## Table of Poisson's ratio, elastic constant C44, basal-plane lattice thermal conductivity at 300 K and longitudinal speed of sound for crystals of space group R-3m

Listed are 10 crystals of space group R-3m with their Poisson's ratio, elastic constant C44, basal-plane lattice thermal conductivity at 300 K and longitudinal speed of sound, all calculated with PET-MAD-S 1.6 as implemented in UPET.

```json
[
  {"crystal": "Zr3Ge3N8", "Poisson's ratio": 0.333, "C44 (GPa)": 73.69, "basal-plane lattice thermal conductivity at 300 K (W/(m K))": 5.72, "longitudinal speed of sound (km/s)": 7.2},
  {"crystal": "K4ZnAs2", "Poisson's ratio": 0.277, "C44 (GPa)": 5.65, "basal-plane lattice thermal conductivity at 300 K (W/(m K))": 1.20, "longitudinal speed of sound (km/s)": 3.5},
  {"crystal": "Ge3Sn3N8", "Poisson's ratio": 0.254, "C44 (GPa)": 108.45, "basal-plane lattice thermal conductivity at 300 K (W/(m K))": 25.48, "longitudinal speed of sound (km/s)": 7.2},
  {"crystal": "CsLaTe2", "Poisson's ratio": 0.243, "C44 (GPa)": 17.48, "basal-plane lattice thermal conductivity at 300 K (W/(m K))": 1.60, "longitudinal speed of sound (km/s)": 2.9},
  {"crystal": "Y2ScInN4", "Poisson's ratio": 0.242, "C44 (GPa)": 89.40, "basal-plane lattice thermal conductivity at 300 K (W/(m K))": 9.40, "longitudinal speed of sound (km/s)": 7.1},
  {"crystal": "Sc4GaN5", "Poisson's ratio": 0.234, "C44 (GPa)": 121.32, "basal-plane lattice thermal conductivity at 300 K (W/(m K))": 11.06, "longitudinal speed of sound (km/s)": 9.0},
  {"crystal": "ScAl2InN4", "Poisson's ratio": 0.226, "C44 (GPa)": 139.66, "basal-plane lattice thermal conductivity at 300 K (W/(m K))": 12.82, "longitudinal speed of sound (km/s)": 8.8},
  {"crystal": "GaAlN2", "Poisson's ratio": 0.223, "C44 (GPa)": 147.09, "basal-plane lattice thermal conductivity at 300 K (W/(m K))": 12.79, "longitudinal speed of sound (km/s)": 9.1},
  {"crystal": "Ge5SnN8", "Poisson's ratio": 0.214, "C44 (GPa)": 140.30, "basal-plane lattice thermal conductivity at 300 K (W/(m K))": 27.94, "longitudinal speed of sound (km/s)": 7.9},
  {"crystal": "SiGe5N8", "Poisson's ratio": 0.202, "C44 (GPa)": 158.29, "basal-plane lattice thermal conductivity at 300 K (W/(m K))": 43.03, "longitudinal speed of sound (km/s)": 8.8}
]
```

The basal-plane lattice thermal conductivity at 300 K tends to follow the elastic constant C44: a higher elastic constant C44 usually comes with a higher basal-plane lattice thermal conductivity at 300 K. GaAlN2 and Ge3Sn3N8 go against this tendency: GaAlN2 has the higher elastic constant C44 (147.09 GPa against 108.45 GPa), yet its basal-plane lattice thermal conductivity at 300 K is lower (12.79 W/(m K) against 25.48 W/(m K)).

The 4 crystals that contain germanium have a mean basal-plane lattice thermal conductivity at 300 K of 25.54 W/(m K), the others one of 8.14 W/(m K). The basal-plane lattice thermal conductivity at 300 K of SiGe5N8, 43.03 W/(m K), is the highest basal-plane lattice thermal conductivity at 300 K listed, while that of K4ZnAs2, 1.20 W/(m K), is the lowest basal-plane lattice thermal conductivity at 300 K.